Crystals that contain magnesium: calculated effective electron masses

For 9 crystals that contain magnesium, the effective electron masses were calculated with LAK using VASP, and the results are given below. These calculations start from structures relaxed with another method, r2SCAN. The mean atomic mass is not a calculated result but follows from the formula.

```
crystal               mean atomic mass (u)  electron mass (mₑ)
Mg3ScAl3In2O12 (Cm)                   29.5               0.382
Na4Mg2SeS3 (P1)                       31.6               0.313
MgZn3O4 (Cm)                          35.6               0.262
MgGe2O5 (P-1)                         31.2               0.339
MgSc2PbO6 (Imm2)                      41.7               0.471
Mg5Te4S (R3m)                         66.4               0.303
Sr2MgSn2O7 (P-42_1m)                  45.7               0.414
BaMgTe2O7 (Ama2)                      48.1               0.992
Mg3ZnS4 (C2/m)                        33.3               0.366
```

In this table, mean atomic mass and effective electron mass show no clear relation. Of all entries, BaMgTe2O7 has the largest effective electron mass, 0.992 mₑ, and MgZn3O4 the smallest, 0.262 mₑ.